Mean nearest-neighbour distance and density of crystals that contain tungsten

Here are the calculated mean nearest-neighbour distance and density of 19 crystals that contain tungsten. Method: CHGNet 0.3.0+D3(BJ), run in the chgnet package. Unlike the other columns, the mean atomic mass follows directly from the formula.

```
crystal     structure  mean nearest-neighbour distance (Å)  density (g/cm³)  mean atomic mass (u)
WSe2         P6_3/mmc                               2.5405              9.4                   114
W3MoSe8          Imm2                               2.5369              8.9                   107
W4Se5S3            Cm                               2.4642              8.9                   102
WMoSe4          P-3m1                               2.5368              8.3                    99
W3MoSe6S2        P3m1                               2.4981              8.5                    99
W2TeS3         Pmc2_1                               2.4510              8.6                    99
WMoSe2S2          R3m                               2.4525              7.5                    84
WS2          P6_3/mmc                               2.4128              7.7                    83
W2Mo2Se3S5       P3m1                               2.4542              7.2                    80
W2MoS6             Cm                               2.4073              6.9                    73
WMoS4           P-3m1                               2.4081              6.4                    68
HfWO5              Cc                               1.8926              8.4                    63
ZrHfW2O10          P1                               1.8964              7.5                    57
InCuW2O8           P2                               1.9233              7.8                    56
ZnWO4            C2/c                               1.8800              7.3                    52
ScCuW2O8           P2                               1.9187              7.2                    50
AlCuW2O8           P2                               1.8967              7.6                    49
Sc3In3WO12         R3                               2.0251              6.2                    45
Sc3Al3WO12         R3                               1.9210              5.0                    31
```

In most cases, the crystal with the larger mean nearest-neighbour distance also has the higher mean atomic mass. Not all crystals follow this. Sc3In3WO12 has a larger mean nearest-neighbour distance than HfWO5, 2.0251 Å against 1.8926 Å. Its mean atomic mass, 45 u, is still lower than the 63 u of HfWO5. WSe2 has the largest mean nearest-neighbour distance, at 2.5405 Å. ZnWO4 has the smallest mean nearest-neighbour distance, at 1.8800 Å.